# Point defects in crystals that contain sulfur: maximum gap near the Fermi level and outward shift of the neighbours

The following table contains the maximum gap near the Fermi level and outward shift of the neighbours of 11 point defects in crystals that contain sulfur. All values are calculated, using r2SCAN+rVV10 in the unnamed plane-wave code.

```
crystal     crystal structure                                                                  defect  max. gap near the Fermi level (eV)  mean outward shift of neighbours (Å)
SnPS3                      Pc                               S vacancy (site 3 of 6), cell of 39 atoms                                2.08                                  -0.2
Cd2SeS                  P-4m2                                            Se vacancy, cell of 31 atoms                                1.86                                  -0.5
Zn4SeS3                  P3m1                               S vacancy (site 3 of 3), cell of 31 atoms                                1.44                                  -0.2
TiSnS4                  P-3m1                                            Ti vacancy, cell of 23 atoms                                1.26                                   0.1
Ge3SnSe3S                  Pm                                            Sn vacancy, cell of 31 atoms                                1.13                                  -0.1
CrPS4                    C2/m                                      P-on-Cr antisite, cell of 36 atoms                                1.02                                   0.1
MoTeS                      Cm                               S vacancy (site 2 of 3), cell of 26 atoms                                0.47                                   0.0
WMoSe2S2                 P3m1                              Se vacancy (site 1 of 4), cell of 35 atoms                                0.33                                   0.0
MoS2                 P6_3/mmc  S vacancy, +0.75% biaxial strain in the (0001) plane, cell of 23 atoms                                0.28                                   0.0
Ge2Sn2Se3S                 Pm                              Se vacancy (site 3 of 6), cell of 31 atoms                                0.27                                  -0.4
ZnHgSeS                  P3m1                       S-on-Se antisite (next to 4 Zn), cell of 32 atoms                                0.23                                  -0.1
```

Comparing the outward shift of the neighbours with the maximum gap near the Fermi level across the table reveals no clear pattern. Taking the 3 crystals that contain molybdenum as a group gives a mean maximum gap near the Fermi level of 0.36 eV, compared with 1.16 eV for the rest of the table. Of the crystals in the table, the S vacancy in SnPS3 has the largest maximum gap near the Fermi level (2.08 eV) and the S-on-Se antisite in ZnHgSeS the smallest (0.23 eV).